### Computed gap between filled and empty levels and maximum atomic spin moment for point defects in crystals that contain aluminium

Here are the gap between filled and empty levels and maximum atomic spin moment of 8 point defects in crystals that contain aluminium. None of these values is taken from experiment: each comes from my own r2SCAN calculation in VASP. The structures used here had already been relaxed with PBEsol.

| crystal | crystal structure | defect | gap between filled and empty levels (eV) | max. spin moment of an atom (μB) |
|---|---|---|---|---|
| AlN | wurtzite | Cd-doped, cell of 36 atoms | 0.000 | 0.1 |
| Al6AsP5 | P3m1 | P vacancy (site 2 of 5), cell of 35 atoms | 0.000 | 0.1 |
| AlGa2InO6 | R3 | Cd-doped, cell of 40 atoms | 0.000 | 0.1 |
| ScAl3O6 | R3 | Zn-doped, cell of 40 atoms | 0.000 | 0.1 |
| MgAl2O4 | R3m | Sn-doped, cell of 28 atoms | 0.022 | 0.3 |
| AlCuO2 | R-3m | Cu-on-Al antisite, +0.8% biaxial strain in the (0001) plane, cell of 28 atoms | 0.225 | 0.8 |
| Al2AsPO8 | I-4 | Hg-doped, cell of 24 atoms | 0.646 | 0.2 |
| Al5BN6 | R3 | Al vacancy (site 2 of 3), cell of 47 atoms | 1.086 | 0.5 |

Crystals with a larger gap between filled and empty levels mostly have a larger maximum atomic spin moment as well. Not every pair follows this. For Hg-doped Al2AsPO8 the gap between filled and empty levels is 0.646 eV and for Sn-doped MgAl2O4 it is 0.022 eV, so Hg-doped Al2AsPO8 has the larger gap between filled and empty levels, yet the maximum atomic spin moment of Hg-doped Al2AsPO8, 0.2 μB, is smaller than that of Sn-doped MgAl2O4, 0.3 μB.